## Results for crystals that contain gold, density, volume per atom and formation energy

Here are the calculated density, volume per atom and formation energy for 11 crystals that contain gold, obtained with PBE in VASP 6.6.1. The mean atomic mass in the table is not a calculated result. It follows from the formula.

```
crystal        structure  density (g/cm³)  mean atomic mass (u)  volume per atom (Å³)  formation energy (eV/atom)
ScNiAu2O4          P-3m1              9.0                    70                  13.0                      -1.365
Ag3AuCl4           P-43m              5.0                    83                  27.6                      -0.317
NiCuAg2Au4Sn4       C2/m             11.2                   133                  19.8                      -0.087
K8Ag2Au2Bi3Sb         Cm              4.8                   104                  36.3                      -0.411
Al5Cu4Au            C2/m              6.5                    59                  14.9                      -0.254
BaAu2SnO4          P-3m1              7.5                    89                  19.8                      -1.005
CoAuSe2              R3m              8.0                   103                  21.6                       0.030
Y2Au2GeSn           P3m1              9.4                   127                  22.6                      -0.828
In3Au2Pd             R3m             10.1                   141                  23.1                      -0.213
Ag3Au3Sn2            R3m             12.1                   144                  19.8                      -0.065
Ag3Au7Sn2Bi3        P3m1             12.0                   171                  23.7                       0.015
```

The density ranges from 4.8 g/cm³ for K8Ag2Au2Bi3Sb to 12.1 g/cm³ for Ag3Au3Sn2. In most cases, the crystal with the higher mean atomic mass also has the higher density.

An exception is K8Ag2Au2Bi3Sb: its mean atomic mass is higher than that of ScNiAu2O4 (104 u against 70 u), yet its density is lower (4.8 g/cm³ against 9.0 g/cm³). Although its atoms are heavier, K8Ag2Au2Bi3Sb is less dense than ScNiAu2O4, because its volume per atom is larger: 36.3 Å³ against 13.0 Å³. Density is mean atomic mass over volume per atom, so the extra room outweighs the extra mass. Split the table by whether the crystals contain tin: the 5 that do average 10.4 g/cm³ in density, the others 7.2 g/cm³. For K8Ag2Au2Bi3Sb and CoAuSe2, the mean atomic mass hardly differs (104 u, 103 u), while the density does (4.8 g/cm³, 8.0 g/cm³).